This table shows the work function and density of states near the Fermi level of 10 films with (11-20) faces that contain carbon. None of the values is measured: all were calculated in CP2K with PBEsol. These calculations start from structures that had been relaxed with PBE, not with the method used for the values themselves.

| crystal | crystal structure | film | work function (eV) | DOS within 0.2 eV of the Fermi level (states/eV per atom) |
|---|---|---|---|---|
| GePb3C2(11-20) | P3m1 | 6.0 Å | 3.6 | 0.206 |
| HfTiCN(11-20) | R3m | 7.9 Å | 3.4 | 0.283 |
| WSiC2(11-20) | R3m | 4.7 Å | 4.8 | 0.448 |
| HfNb2VC4(11-20) | R3m | 6.3 Å | 4.0 | 0.452 |
| Hf4C3N(11-20) | R-3m | 4.9 Å | 3.7 | 0.476 |
| TaNbC2(11-20) | R-3m | 4.7 Å | 4.3 | 0.580 |
| VWCN(11-20) | R3m | 9.1 Å | 4.6 | 0.606 |
| HfNbAlC(11-20) | P-3m1 | 8.0 Å | 3.4 | 0.665 |
| Nb2C(11-20) | CdI2 type | 6.3 Å | 3.5 | 0.848 |
| TiWC(11-20) | P3m1 | 6.0 Å | 3.7 | 0.905 |

The density of states near the Fermi level of TiWC(11-20), 0.905 states/eV per atom, is the highest in the table, while that of GePb3C2(11-20), 0.206 states/eV per atom, is the lowest. Knowing the density of states near the Fermi level of a crystal here tells us little about its work function.